## Maximum zone-centre phonon frequency without LO shift, elastic constant C12, Poisson's ratio and formation energy of crystals of space group P4/mmm

Logged here are 15 crystals of space group P4/mmm with their maximum zone-centre phonon frequency without LO shift, elastic constant C12, Poisson's ratio and formation energy, computed at the MACE-MPA-0 level using MACE.

\begin{tabular}{lrrrr}
\hline
crystal & max. phonon at Γ, no LO shift (cm⁻¹) & C12 (GPa) & Poisson's ratio & formation energy (eV/atom) \\
\hline
KLaHf2O6 & 769 & 84.91 & 0.2788 & -3.4521 \\
Ba2SrZr3O9 & 775 & 81.63 & 0.2627 & -3.3711 \\
LuYAl2O6 & 807 & 113.00 & 0.2185 & -3.3217 \\
RbHf2AlO6 & 754 & 71.05 & 0.2613 & -3.0709 \\
BaSrTa2O6 & 568 & 97.20 & 0.3170 & -3.0050 \\
NaLaNb2O6 & 566 & 94.46 & 0.3641 & -2.7767 \\
BaTa2PbO6 & 497 & 109.87 & 0.3272 & -2.6151 \\
BaCaRu2O6 & 688 & 150.52 & 0.3673 & -1.8373 \\
YInN2 & 431 & 67.95 & 0.2441 & -0.7097 \\
Al4Ni5Cu & 339 & 155.75 & 0.3337 & -0.5394 \\
TiGa & 243 & 52.73 & 0.2558 & -0.4818 \\
Y3Zn2Cu & 135 & 47.64 & 0.2762 & -0.3241 \\
NiMoSi2 & 286 & 246.84 & 0.3863 & -0.3157 \\
CoPt & 190 & 111.00 & 0.2963 & -0.0900 \\
NiAgPt2 & 198 & 160.23 & 0.3425 & 0.0792 \\
\hline
\end{tabular}

The highest elastic constant C12 in the table belongs to NiMoSi2 (246.84 GPa), and the lowest to Y3Zn2Cu (47.64 GPa). There is a general tendency in the table for a higher elastic constant C12 to go with a higher Poisson's ratio, although it does not hold for every pair.

Compare LuYAl2O6 and KLaHf2O6. Although LuYAl2O6 has the higher elastic constant C12 (113.00 GPa, with 84.91 GPa for KLaHf2O6), its Poisson's ratio is lower, at 0.2185 against 0.2788. Although the elastic constant C12 of LuYAl2O6 (113.00 GPa) is close to that of CoPt (111.00 GPa), the Poisson's ratio is quite different, 0.2185 for LuYAl2O6 and 0.2963 for CoPt. Mean elastic constant C12: 187.61 GPa for the 3 crystals that contain nickel, 90.16 GPa for all the others.